# Density, band gap, volume per atom and formation energy for a set of crystals that contain scandium

Below are the density, band gap, volume per atom and formation energy of 7 crystals that contain scandium. All values come from SCAN calculations run in VASP.

| crystal | density (g/cm³) | band gap (eV) | volume per atom (Å³) | formation energy (eV/atom) |
|---|---|---|---|---|
| Sc2O3 (Pbcn) | 4.043 | 4.1 | 11.3 | −3.8693 |
| Sc2AlInO6 (P-6m2) | 4.657 | 3.0 | 11.7 | −3.1630 |
| ScInN2 (P4/mmm) | 6.479 | 0.9 | 12.0 | −1.0109 |
| ScNi2Sn (Heusler) | 7.894 | 0.0 | 14.8 | −0.5850 |
| KScSiO4 (P6_3) | 2.522 | 4.7 | 16.6 | −3.1538 |
| Sc2PSe (R-3m) | 4.237 | 0.0 | 19.6 | −1.8299 |
| Sc2Hf4FeSb2 (Amm2) | 9.990 | 0.0 | 20.4 | −0.4302 |

Looking at the volume per atom, Sc2Hf4FeSb2 comes out on top with 20.4 Å³, and Sc2O3 comes last with 11.3 Å³. As a rule of thumb for this table, the larger the volume per atom, the higher the formation energy, although the trend is not strict. For KScSiO4 against ScInN2 it works the other way: the larger volume per atom belongs to KScSiO4 (16.6 Å³ against 12.0 Å³), but the formation energy of KScSiO4 is lower (−3.1538 eV/atom against −1.0109 eV/atom). The 3 crystals that contain oxygen have a mean volume per atom of 13.2 Å³, compared with 16.7 Å³ for the others.